## Calculated volume per atom and density of crystals of space group P-6m2 that contain bismuth

For 9 crystals of space group P-6m2 that contain bismuth, the volume per atom and density were determined by calculation. The method was r2SCAN and the code was VASP 6.6.1. Unlike the other columns, the mean atomic mass is determined by the formula and not by calculation. The synthesisability of all these crystals cannot be assessed from such calculations, and certain of them are known only as hypothetical structures.

```
crystal,mean atomic mass (u),volume per atom (Å³),density (g/cm³)
InCu4Bi,96.3,16.665,9.598
Ni2BiAs,100.3,16.717,9.965
La2AlBiO6,61.0,15.778,6.418
Cd3BiSbAs2,116.8,34.063,5.696
Ba6LiBiN2,106.8,36.598,4.845
Ba2Ag2BiAs,129.1,30.708,6.978
In3Au8Bi,177.4,20.016,14.719
Cs3Ag3Bi2,142.5,41.736,5.671
In3Ni8Bi,85.2,14.000,10.111
```

A larger volume per atom is, for the most part, accompanied by a lower density. One exception is In3Au8Bi relative to La2AlBiO6. The volume per atom is 20.016 Å³ for In3Au8Bi and 15.778 Å³ for La2AlBiO6, but the density of In3Au8Bi, 14.719 g/cm³, is higher than the 6.418 g/cm³ of La2AlBiO6.

Although In3Au8Bi has the larger volume per atom, it is the denser of the two because its mean atomic mass (177.4 u) exceeds that of La2AlBiO6 (61.0 u). Of the crystals considered, In3Au8Bi has the highest density, at 14.719 g/cm³, whereas Ba6LiBiN2 has the lowest, at 4.845 g/cm³.